### Films with (100) faces: calculated electron affinity and band gap

The electron affinity and band gap of 16 films with (100) faces were determined by PBEsol calculations in GPAW and are presented below. The crystal structures entering these calculations had been optimized with PBE.

| crystal | crystal structure | film | electron affinity (eV) | band gap (eV) |
|---|---|---|---|---|
| Al2O3(100) | C2/m | 17.4 Å | 2.672 | 4.215 |
| YTaO4(100) | I-4m2 | 4.0 Å | 2.745 | 4.308 |
| ZrO2(100) | P4_2/nmc | 3.6 Å | 2.767 | 3.546 |
| ZrHfO4(100) | I-4m2 | 8.1 Å | 2.922 | 3.853 |
| Si5Ge(100) | Imm2 | 7.8 Å, H-capped | 3.410 | 1.185 |
| Pb3SeS2(100) | C2/m | 12.9 Å | 3.525 | 0.954 |
| AlGa2SbP2(100) | I-4m2 | 4.1 Å | 3.843 | 0.933 |
| LiAg3Cl4(100) | C2/m | 6.4 Å | 3.967 | 1.944 |
| ZrGeO4(100) | I-4m2 | 7.7 Å | 3.990 | 2.655 |
| Ga5SbP4(100) | Imm2 | 8.0 Å | 4.083 | 1.122 |
| GaIn4As5(100) | Imm2 | 6.5 Å | 4.396 | 0.517 |
| In3SbAsP(100) | Imm2 | 6.6 Å | 4.411 | 0.234 |
| AgInTe2(100) | P-42_1m | 11.0 Å | 4.667 | 0.398 |
| GaInN2(100) | Pmn2_1 | 10.2 Å | 4.778 | 0.771 |
| GaAlP2(100) | P-4m2 | 5.8 Å | 5.130 | 0.468 |
| GeSnO4(100) | Cmmm | 9.8 Å | 7.264 | 0.510 |

With some exceptions, the crystals with a larger electron affinity show a smaller band gap. This tendency is not without exceptions. Although ZrGeO4(100) has the larger electron affinity (3.990 eV against 3.525 eV for Pb3SeS2(100)), its band gap of 2.655 eV is larger than that of Pb3SeS2(100), 0.954 eV. The electron affinity ranges from 2.672 eV for Al2O3(100) to 7.264 eV for GeSnO4(100).